# Formation energy and volume per atom of crystals that contain lanthanum

This report covers 20 crystals that contain lanthanum. Their formation energy and volume per atom were obtained from r2SCAN+D3(BJ) calculations carried out with the unnamed plane-wave code.

| crystal | formation energy (eV/atom) | volume per atom (Å³) |
|---|---|---|
| NaLaTi2O6 (P4/mmm) | -3.3687 | 11.57 |
| LaTe2 (Pa-3) | -1.2513 | 38.82 |
| Ba2LaSbO6 (Fm-3m) | -2.9078 | 16.13 |
| LaTe2 (Pmmn) | -1.6457 | 31.74 |
| LaYI2O2 (Imma) | -3.1873 | 25.18 |
| LaBiS2O (P4/nmm) | -2.0298 | 22.69 |
| LaSO (Cmce) | -2.9814 | 19.31 |
| LaAlO3 (R-3c) | -3.6782 | 10.80 |
| La3Ti3Al2C2 (P4mm) | -0.2424 | 19.77 |
| Na2La2Sn3O10 (I4/mmm) | -2.3904 | 13.88 |
| LaAl2BiO6 (P4/nbm) | -2.9792 | 10.70 |
| Na2La2Si3O10 (I4/mmm) | -3.0129 | 10.63 |
| LaSbO4 (Pbcn) | -2.6141 | 14.97 |
| LaAg2 (P6/mmm) | -0.2703 | 23.93 |
| LaTe2 (P4/nmm) | -1.6455 | 31.73 |
| LaCuMo2O6 (P4/mmm) | -2.0482 | 12.10 |
| LaTe2 (P6_3/mmc) | -1.2440 | 37.73 |
| LaAl2BiO6 (P4_2/mcm) | -2.9799 | 10.70 |
| Na2La2Zr3O10 (I4/mmm) | -3.3496 | 14.47 |
| LaAlO3 (Imma) | -3.6787 | 10.80 |

Most crystals with a higher formation energy also show a larger volume per atom, but this holds as a tendency rather than a rule. Compare LaCuMo2O6 with LaYI2O2. Although LaCuMo2O6 has a higher formation energy (-2.0482 eV/atom versus -3.1873 eV/atom), its volume per atom is smaller (12.10 Å³ versus 25.18 Å³). In the volume per atom column the two ends are LaTe2 (Pa-3) and Na2La2Si3O10: LaTe2 (Pa-3) has the largest volume per atom with 38.82 Å³, and Na2La2Si3O10 the smallest volume per atom with 10.63 Å³.